### Maximum shift of a host atom and outward shift of the neighbours for a set of point defects in crystals that contain tungsten

We report the maximum shift of a host atom and outward shift of the neighbours of 11 point defects in crystals that contain tungsten, calculated at the PET-MAD-S 1.6 level with UPET.

```
crystal    crystal structure                                                      defect  max. shift of a host atom (Å)  mean outward shift of neighbours (Å)
Ir3W                P6_3/mmc                                 W vacancy, cell of 23 atoms                            0.0                                 -0.01
CuPt2W                P4/mmm                          W-on-Cu antisite, cell of 32 atoms                            0.1                                  0.00
W3MoSi7Ge               I4mm  Ge-on-W antisite (next to 2 Ge and 8 Si), cell of 24 atoms                            0.1                                  0.06
WS2                        –                    S-on-W antisite, sheet, cell of 36 atoms                            0.1                                  0.08
WSi2                  P6_222                                Si vacancy, cell of 26 atoms                            0.2                                 -0.03
WMo2Si6                 C222   Si vacancy (next to 2 Mo, 5 Si and 3 W), cell of 35 atoms                            0.2                                 -0.05
WN                 NiAs type                                 W vacancy, cell of 35 atoms                            0.2                                 -0.02
VW4Si7Ge3                 Cm                  Si vacancy (site 6 of 7), cell of 29 atoms                            0.2                                 -0.04
TiWN2                  P-3m1                                 W vacancy, cell of 35 atoms                            0.2                                  0.02
ReW2O9                  Cmmm                   O vacancy (site 2 of 4), cell of 23 atoms                            0.3                                  0.16
Nb4WCN4                 P3m1                  Nb vacancy (site 2 of 4), cell of 39 atoms                            0.4                                  0.08
```

We see no systematic dependence of maximum shift of a host atom on outward shift of the neighbours here. With 0.16 Å, the outward shift of the neighbours of the O vacancy in ReW2O9 is the largest in the set. At the other end, the Si vacancy in WMo2Si6 has -0.05 Å. A mean outward shift of the neighbours of -0.02 Å is found for the 4 crystals that contain silicon. The remaining crystals average 0.04 Å.